Data set: band gap and mean nearest-neighbour distance of crystals that contain scandium

We calculate the band gap and mean nearest-neighbour distance of 6 crystals that contain scandium with AM05, running ABINIT, and collect the results in this table. The mean atomic mass column needs only the formula of each crystal, not a calculation.

| crystal | structure | band gap (eV) | mean atomic mass (u) | mean nearest-neighbour distance (Å) |
|---|---|---|---|---|
| ScAgSe2 | P-3m1 | 0.439 | 78 | 2.73 |
| K3ScCl6 | Fm-3m | 4.080 | 37 | 2.80 |
| ScF3 | ReO3 type | 6.184 | 25 | 2.02 |
| Cs3ScCl6 | Fm-3m | 4.122 | 66 | 2.88 |
| Rb3ScCl6 | Fm-3m | 4.112 | 51 | 2.83 |
| ScAlBN3 | P3m1 | 2.682 | 21 | 1.76 |

Cs3ScCl6 has the largest mean nearest-neighbour distance in the table, at 2.88 Å, and ScAlBN3 has the smallest, at 1.76 Å. Crystals with a higher mean atomic mass mostly have a larger mean nearest-neighbour distance as well. ScAgSe2 and Rb3ScCl6 run against this tendency: ScAgSe2 has the higher mean atomic mass (78 u against 51 u), yet its mean nearest-neighbour distance is smaller (2.73 Å against 2.83 Å).